# Crystals of the NiAs type that contain gold: lattice parameter c, Fermi velocity and volume per atom

Here are 7 crystals of the NiAs type that contain gold with their lattice parameter c, Fermi velocity and volume per atom. The values come from r2SCAN calculations run in VASP 6.6.1. The mean atomic mass isn't a calculated result. It follows directly from the formula.

| crystal | mean atomic mass (u) | c (Å) | mean Fermi velocity (×10⁵ m/s) | volume per atom (Å³) |
|---|---|---|---|---|
| AuPb | 202.08 | 5.665 | 12.2 | 25.55 |
| AuHg | 198.78 | 5.452 | 12.1 | 23.11 |
| AuSn | 157.84 | 5.580 | 12.0 | 22.86 |
| CdAu | 154.69 | 5.462 | 11.8 | 22.29 |
| AuSi | 112.53 | 5.471 | 9.0 | 17.92 |
| MgAu | 110.64 | 5.418 | 10.4 | 20.59 |
| LiAu | 101.95 | 5.381 | 8.0 | 18.34 |

At the top end for Fermi velocity is AuPb with 12.2 ×10⁵ m/s. At the bottom is LiAu with 8.0 ×10⁵ m/s. Broadly, the crystals with a higher Fermi velocity are the ones with a larger volume per atom, though there are exceptions. One exception is AuSi compared with LiAu: the Fermi velocity of AuSi is higher (9.0 ×10⁵ m/s against 8.0 ×10⁵ m/s), but its volume per atom is smaller, at 17.92 Å³ against 18.34 Å³.